**Change in volume per atom and distance to the site's neighbours results for point defects in crystals that contain nitrogen**

For 9 point defects in crystals that contain nitrogen, the change in volume per atom and distance to the site's neighbours were calculated at the SevenNet-l3i5 level in SevenNet. The results are tabulated below.

| crystal | crystal structure | defect | change in volume (%) | mean distance to neighbours (Å) |
|---|---|---|---|---|
| GaNO4 | I-4 | Ge-doped, cell of 24 atoms | 4.5 | 1.81 |
| Si3N4 | P6_3/m | 6.25% O | 0.2 | 1.82 |
| Ga2B3N5 | Cm | Zn-doped, cell of 30 atoms | -0.2 | 1.97 |
| ZrTiN2 | R-3m | F-doped, cell of 28 atoms | 0.9 | 2.34 |
| ZrHfN2 | P4/mmm | F-doped, +1% biaxial strain in the (001) plane, cell of 32 atoms | 0.2 | 2.33 |
| MgGeN2 | Pna2_1 | O-doped, cell of 32 atoms | 2.0 | 2.12 |
| TaNbN2 | P-3m1 | 25% S | 9.2 | 2.53 |
| GaInN2 | P-4m2 | 25% Eu, −0.5% biaxial strain in the (001) plane | 2.9 | 2.26 |
| HfGe5N8 | I-4 | In-doped, cell of 28 atoms | 2.9 | 2.16 |

The upper end of the distance to the site's neighbours range was 2.53 Å, for TaNbN2 with 25% S. The lower end was 1.81 Å, for Ge-doped GaNO4. The data showed no consistent trend between the distance to the site's neighbours and the change in volume per atom. Ge-doped GaNO4 (1.81 Å) and Si3N4 with 6.25% O (1.82 Å) were nearly equal in distance to the site's neighbours. The change in volume per atom, however, was 4.5 % for Ge-doped GaNO4 and 0.2 % for Si3N4 with 6.25% O.